Below are the distance to the site's neighbours, substitution energy and change in volume per atom of 11 indium-doped crystals that contain oxygen. All values were calculated with PET-OMat-S in UPET.

| crystal | crystal structure | defect | mean distance to neighbours (Å) | substitution energy (eV) | change in volume (%) |
|---|---|---|---|---|---|
| ScAlO3 | R32 | In-doped, cell of 40 atoms | 2.1794 | 3.8 | 2.6 |
| SiGeO4 | I-4 | In-doped, cell of 30 atoms | 2.0478 | 6.4 | 4.7 |
| AlGaO3 | R3c | In-doped, cell of 40 atoms | 2.1636 | 1.2 | 1.8 |
| ZnAlGaO4 | Imma | In-doped, cell of 28 atoms | 2.1110 | 2.0 | 3.7 |
| Ag2O3 | Fdd2 | In-doped, cell of 30 atoms | 2.1799 | -3.4 | 0.4 |
| SrSnB2O6 | R-3 | In-doped, cell of 40 atoms | 2.1771 | 1.5 | 1.3 |
| GeSnO4 | Pmn2_1 | In-doped, cell of 24 atoms | 2.1407 | 2.1 | 1.5 |
| GeSn3O8 | P2 | In-doped, cell of 24 atoms | 2.1530 | 2.0 | 1.4 |
| Mg4ZnO5 | Immm | In-doped, cell of 50 atoms | 2.2100 | 2.0 | 2.3 |
| MgZnO2 | P4/mmm | In-doped, cell of 32 atoms | 2.2293 | 4.4 | 4.0 |
| Ti3PbO7 | P2_1/m | In-doped, cell of 44 atoms | 2.1845 | 0.3 | -1.2 |

- The substitution energy of In-doped SiGeO4, 6.4 eV, is the highest value in the table, and that of In-doped Ag2O3, -3.4 eV, is the lowest.
- The change in volume per atom and the substitution energy tend to rise together: a larger change in volume per atom usually goes with a higher substitution energy.
- Compared with In-doped GeSn3O8, In-doped AlGaO3 has a larger change in volume per atom (1.8 % against 1.4 %) but a lower substitution energy (1.2 eV against 2.0 eV), which runs against the trend.

The defects are neutral, and their energies are given for atoms exchanged with the pure elements.